# Crystals that contain bismuth: effective hole mass and mean nearest-neighbour distance

Listed below are 10 crystals that contain bismuth together with their effective hole mass and mean nearest-neighbour distance. The values come from LDA calculations performed in CP2K. Of the quantities listed, the mean atomic mass is the one determined by the formula and not by the calculations.

```
crystal,structure,hole mass (mₑ),mean nearest-neighbour distance (Å),mean atomic mass (u)
Al3BiO6,R3,1.609,1.9105,39
BiVO4,I4_1/amd,0.743,1.8173,54
Cd2BiSbO6,R3,2.093,2.0933,65
BiSbO4,Cmmm,0.685,2.0585,66
Bi2O3,Fd-3m,2.554,2.1360,93
MnBi2Te2S2,R3m,0.219,2.7795,113
ZrCoBi,half-Heusler,1.241,2.6401,120
Ge2Bi2Te5,P-3m1,0.047,2.9884,133
GeBi2Te4,R-3m,0.050,3.0080,143
Tl3BiSe3,R3m,0.228,2.8540,151
```

The effective hole mass is largest for Bi2O3 and smallest for Ge2Bi2Te5, with values of 2.554 mₑ and 0.047 mₑ respectively. In general, the mean nearest-neighbour distance falls as the effective hole mass rises, though not in every case.

One departure concerns Bi2O3 and BiVO4. The effective hole mass is 2.554 mₑ for Bi2O3 and 0.743 mₑ for BiVO4, while the mean nearest-neighbour distance is 2.1360 Å and 1.8173 Å respectively, so the mean nearest-neighbour distance of Bi2O3 is larger despite the larger effective hole mass. The 3 crystals that contain tellurium have a mean effective hole mass of 0.105 mₑ, compared with 1.308 mₑ for the others.